Listed: 15 crystals that contain oxygen, with their mean nearest-neighbour distance and minimum direct gap from BLYP calculations in SIESTA 5.4.2.

| crystal | structure | mean nearest-neighbour distance (Å) | minimum direct gap (eV) |
|---|---|---|---|
| CaHfO3 | cubic perovskite | 2.2414 | 3.98 |
| CaZn5O6 | Cm | 2.0359 | 1.36 |
| GaInCu2O4 | Pnnm | 1.9494 | 0.27 |
| BaCaTi2O6 | P4/mmm | 2.1438 | 1.97 |
| Sr2ZrO4 | I4/mmm | 2.2085 | 3.34 |
| SiGeO4 | Cc | 1.6708 | 3.97 |
| HfO2 | fluorite | 2.2256 | 3.73 |
| Nb2O5 | Pmmn | 1.8875 | 2.61 |
| BPO4 | I-4 | 1.5018 | 7.52 |
| ZrTiPb2O6 | P4/mmm | 2.1891 | 1.78 |
| HfO2 | Pca2_1 | 2.0805 | 4.47 |
| TiO2 | P4_2/mnm | 1.9757 | 1.76 |
| HfTiO4 | P-4m2 | 1.9951 | 2.35 |
| TaNbO5 | Pm | 1.9543 | 2.18 |
| SrHfO3 | cubic perovskite | 2.2643 | 4.01 |

Mean nearest-neighbour distance and minimum direct gap appear unrelated in these data. BPO4 has the largest minimum direct gap in the table, 7.52 eV, and GaInCu2O4 the smallest, 0.27 eV.